# Summary of shear modulus, lattice thermal conductivity at 300 K and elastic constant C12 across crystals of space group I-4m2

The table lists shear modulus, lattice thermal conductivity at 300 K and elastic constant C12 for 14 crystals of space group I-4m2, calculated with PET-MAD-S 1.6 in UPET.

```
crystal     shear modulus (GPa)  lattice thermal conductivity at 300 K (W/(m K))  C12 (GPa)
AlB2N3                    230.1                                              200       36.8
Al2GaN3                   124.8                                              129       38.3
AlIn2N3                    77.0                                               77       58.1
Al2GaP3                    47.9                                               47       27.4
Al2GaAsP2                  45.5                                               45       24.9
Al3AsP2                    45.0                                               56       26.0
Zn3Be2SeS4                 43.8                                               25       29.7
MgZn4O5                    41.6                                               35       76.9
MgZn4S5                    30.8                                               19       33.1
MgZn2SeS2                  28.0                                               15       29.7
Ga2InSb2As                 27.7                                               11       20.4
Zn3Cd2SeS4                 23.0                                                5       33.7
Mg3SeS2                    19.6                                               18       28.4
MgHg4S5                    13.5                                                1       36.3
```

The lattice thermal conductivity at 300 K and the shear modulus tend to rise together, with some exceptions. Not every pair follows this. For Mg3SeS2 the lattice thermal conductivity at 300 K is 18 W/(m K), for Ga2InSb2As it is 11 W/(m K), yet the shear modulus of Mg3SeS2, at 19.6 GPa, is lower than the 27.7 GPa of Ga2InSb2As. AlB2N3 has the highest shear modulus (230.1 GPa), MgHg4S5 the lowest (13.5 GPa).